I calculated the change in volume per atom and substitution energy of 8 bismuth-doped crystals with PBEsol, using the unnamed plane-wave code, and the values are collected below.

```
crystal   crystal structure                                                             defect  change in volume (%)  substitution energy (eV)
MoN                 WC type                                         Bi-doped, cell of 36 atoms                 3.680                       5.0
Mg2Pd3Si               R-3m                                         Bi-doped, cell of 24 atoms                 4.770                       1.8
InCuSe2               I-42d                                         Bi-doped, cell of 32 atoms                 1.543                       1.3
Cu3SbSe4             Pmn2_1                                         Bi-doped, cell of 32 atoms                 0.901                       0.9
Ir5Sn7                 I4mm                                         Bi-doped, cell of 36 atoms                 0.594                       0.7
CsGeBr3                 R3m                                         Bi-doped, cell of 35 atoms                 0.644                       0.8
Th2SbN2              I4/mmm  Bi-doped, −2% biaxial strain in the (001) plane, cell of 25 atoms                 0.461                       0.1
SnPbSe2                  P1                                         Bi-doped, cell of 24 atoms                 0.449                       0.8
```

The substitution energy and the change in volume per atom tend to go together: a higher substitution energy mostly comes with a larger change in volume per atom. One exception is Bi-doped SnPbSe2: its substitution energy is higher than that of Bi-doped Ir5Sn7 (0.8 eV against 0.7 eV), yet its change in volume per atom is smaller (0.449 % against 0.594 %). Defect energies here are for neutral defects, with atoms exchanged with the pure elements.